For 6 crystals of space group P-6 that contain lead, the density and minimum optical phonon frequency come from calculations with PET-OMat-S in UPET. The table collects them.

\begin{tabular}{lrr}
\hline
crystal & density (g/cm³) & min. optical phonon at Γ (cm⁻¹) \\
\hline
Si3Pb3P8 & 4.2 & -93.9 \\
CuPb2S3 & 5.5 & -77.1 \\
Si3Pb3N8 & 6.9 & -156.5 \\
CdW6PbSe6 & 10.1 & 32.1 \\
Ru4GePb & 11.6 & -59.0 \\
Pt6Si2Pb & 16.2 & 20.4 \\
\hline
\end{tabular}

As a tendency, the minimum optical phonon frequency is higher in crystals whose density is higher. Si3Pb3N8 and Si3Pb3P8 go against this. Si3Pb3N8 has a higher density (6.9 g/cm³ against 4.2 g/cm³), yet its minimum optical phonon frequency is lower (-156.5 cm⁻¹ against -93.9 cm⁻¹). The highest density belongs to Pt6Si2Pb, at 16.2 g/cm³. The lowest belongs to Si3Pb3P8, at 4.2 g/cm³. The phonon table lists imaginary frequencies as negative numbers. Such a frequency shows that the structure is not stable in this form.